**Calculated band gaps of crystals that contain hafnium**

VASP 6.6.1 calculations with r2SCAN+rVV10 gave the band gaps of the 15 crystals that contain hafnium in the table. Geometries come from an earlier relaxation with PBE+D3(BJ). Unlike the other columns, the mean atomic mass is fixed by the formula alone. Some of these crystals exist only on paper, and calculations of this kind do not show which of them can be made.

| crystal | structure | mean atomic mass (u) | band gap (eV) |
|---|---|---|---|
| HfNCl | R-3m | 76.0 | 2.475 |
| ZrHfTi2O8 | Pmm2 | 41.1 | 2.639 |
| HfSnP2Br2 | Pm | 86.5 | 0.000 |
| ZrHf2S6 | R-3 | 71.2 | 1.067 |
| HfTeSe | Cm | 128.4 | 0.000 |
| HfWTe2S2 | P-6m2 | 113.6 | 0.000 |
| Hf2Sn3Se5S5 | P3m1 | 84.6 | 0.754 |
| ZrHf3Se4S4 | P3m1 | 89.2 | 0.797 |
| HfSnTe4 | P-3m1 | 134.6 | 0.000 |
| ZrHfP2Cl2 | Pm | 67.1 | 1.981 |
| Hf2VS6 | C2/m | 66.7 | 0.000 |
| HfSn3Se4S4 | Cm | 81.6 | 0.000 |
| ZrHfS4 | C2/m | 66.3 | 1.016 |
| ZrHf3Se8 | P-3m1 | 104.9 | 0.479 |
| Hf2PtSnS8 | P2/m | 77.3 | 0.963 |

A larger band gap generally goes with a lower mean atomic mass here, though not in every case. The tendency fails for ZrHf3Se4S4 compared with Hf2VS6. Its band gap is larger (0.797 eV against 0.000 eV), but its mean atomic mass is higher (89.2 u against 66.7 u). Mean band gap: 0.000 eV for the 3 crystals that contain tellurium, 1.014 eV for the remaining ones.